## Table of change in volume per atom and distance to the site's neighbours for point defects in crystals that contain tellurium

The table lists change in volume per atom and distance to the site's neighbours for 8 point defects in crystals that contain tellurium, calculated with PBEsol in the unnamed plane-wave code.

```
crystal     crystal structure                      defect  change in volume (%)  mean distance to neighbours (Å)
PdPt3TeS3                  Pm                    8.33% Fe                 -1.87                             2.41
ZnAg2GeTe4                I-4  Si-doped, cell of 32 atoms                 -0.60                             2.55
CdHg3Te4                 Pmm2  Ga-doped, cell of 32 atoms                 -0.33                             2.69
ZnTe              zinc blende                    6.25% Cd                  1.28                             2.78
Mg4TeS3                    Pm  Bi-doped, cell of 32 atoms                  0.24                             2.84
TaTe4                  P4/mcc  Nb-doped, cell of 40 atoms                 -0.12                             2.87
ZnCdTe2                  P3m1                    16.7% In                  1.43                             2.93
Pb4TeSe3                 Cmmm  Bi-doped, cell of 32 atoms                 -0.29                             3.14
```

No crystal in the table exceeds ZnCdTe2 with 16.7% In in change in volume per atom (1.43 %), and none falls below PdPt3TeS3 with 8.33% Fe (-1.87 %). On the whole, the change in volume per atom is larger for crystals whose distance to the site's neighbours is larger.

An exception: Bi-doped Pb4TeSe3 has a larger distance to the site's neighbours than ZnTe with 6.25% Cd (3.14 Å against 2.78 Å), yet its change in volume per atom is smaller (-0.29 % against 1.28 %). Averaged over the 3 crystals that contain zinc, the change in volume per atom is 0.70 %, against -0.47 % for the rest.